### Effective hole mass, band gap and effective electron mass of crystals of space group C2

The table below collects the effective hole mass, band gap and effective electron mass for 11 crystals of space group C2, computed with LDA in CP2K. One thing to keep in mind is that the structures were relaxed beforehand with a different method, PBEsol. Keep in mind that the mean atomic mass is not an output of the calculations, because the formula fixes it.

| crystal | mean atomic mass (u) | hole mass (mₑ) | band gap (eV) | electron mass (mₑ) |
|---|---|---|---|---|
| Al2Ga4SbAs4P | 65 | 0.109 | 0.49 | 0.05 |
| Cd2Si2Sb3P | 85 | 0.087 | 0.41 | 0.05 |
| Ga3In2N5 | 51 | 0.208 | 0.68 | 0.08 |
| YSc2In3N6 | 51 | 0.728 | 1.60 | 0.20 |
| SiSn3O8 | 43 | 2.185 | 1.03 | 0.27 |
| YSc2Al3N6 | 29 | 0.421 | 0.73 | 0.34 |
| Y2Sc2GaInN6 | 45 | 0.616 | 1.09 | 0.41 |
| YSc2Ga3N6 | 39 | 0.435 | 1.34 | 0.46 |
| SiGe3O8 | 31 | 2.504 | 3.66 | 0.52 |
| Sc2GaInB2N6 | 32 | 1.837 | 1.58 | 0.95 |
| SiC3O8 | 16 | 1.748 | 6.47 | 1.67 |

Broadly, crystals with a larger effective hole mass also have a larger band gap, though not every pair follows this. One exception is SiSn3O8 against YSc2In3N6: SiSn3O8 has the larger effective hole mass (2.185 mₑ against 0.728 mₑ), yet its band gap is smaller, 1.03 eV against 1.60 eV. Of all the crystals here, SiGe3O8 gives the largest effective hole mass, 2.504 mₑ, and Cd2Si2Sb3P the smallest effective hole mass, 0.087 mₑ. Look at this series, where one element moves down its group and nothing else changes: YSc2Al3N6 0.421 mₑ, YSc2Ga3N6 0.435 mₑ, YSc2In3N6 0.728 mₑ. The effective hole mass goes up every time. Averaging the effective hole mass over the 3 crystals that contain oxygen gives 2.146 mₑ. Over the others it gives 0.555 mₑ. Whether all of these crystals can be made is not something these calculations show, and some are known only on paper.